Results for crystals that contain barium: maximum zone-centre phonon frequency without LO shift, volume per atom and density

The table below lists the maximum zone-centre phonon frequency without LO shift, volume per atom and density of 16 crystals that contain barium, all calculated with PBE in VASP.

| crystal | structure | max. phonon at Γ, no LO shift (cm⁻¹) | volume per atom (Å³) | density (g/cm³) |
|---|---|---|---|---|
| Ba2FeMoO6 | Fm-3m | 675.54 | 13.567 | 6.4 |
| BaTiO3 | Amm2 | 550.32 | 13.550 | 5.7 |
| BaSrAl8 | Cmmm | 350.39 | 23.100 | 3.2 |
| BaMgTeSe | R3m | 209.36 | 31.640 | 4.8 |
| BaSrTi2O6 | I4mm | 767.60 | 12.909 | 5.4 |
| Ba2TiPbO6 | Fm-3m | 683.57 | 14.649 | 7.1 |
| BaSrZr2S6 | P-6m2 | 365.15 | 25.346 | 3.9 |
| BaCu2PBr | I4mm | 371.13 | 24.849 | 5.0 |
| Ba2ZnSO6 | Fm-3m | 605.76 | 12.507 | 6.2 |
| Ba2NiMoO6 | Fm-3m | 722.54 | 13.311 | 6.6 |
| Ba3Nb2ZnO9 | P-3m1 | 755.56 | 14.059 | 6.4 |
| Ba2LaNbO6 | Fm-3m | 773.04 | 16.671 | 6.0 |
| BaPbSO6 | F-43m | 722.66 | 15.825 | 5.5 |
| Ba3BiP | P6_3/mmc | 290.71 | 42.700 | 5.1 |
| BaCdF4 | R-3m | 319.59 | 17.122 | 5.3 |
| Ba2SrPbO | P4/mmm | 195.18 | 32.332 | 6.0 |

- There is a general trend in the table for the maximum zone-centre phonon frequency without LO shift to be lower where the volume per atom is larger.
- The trend does not hold for Ba2LaNbO6 and Ba2ZnSO6. Ba2LaNbO6 has a larger volume per atom than Ba2ZnSO6 (16.671 Å³ and 12.507 Å³). Its maximum zone-centre phonon frequency without LO shift of 773.04 cm⁻¹ is still higher than the 605.76 cm⁻¹ of Ba2ZnSO6.
- BaPbSO6 and BaTiO3 also go against the tendency: BaPbSO6 has the larger volume per atom of the two (15.825 Å³ against 13.550 Å³), yet its maximum zone-centre phonon frequency without LO shift is higher (722.66 cm⁻¹ against 550.32 cm⁻¹).
- At the upper end of the maximum zone-centre phonon frequency without LO shift range is Ba2LaNbO6, with 773.04 cm⁻¹. At the lower end is Ba2SrPbO, with 195.18 cm⁻¹.

As is usual for PBE, volumes are likely slightly too large and densities slightly too low.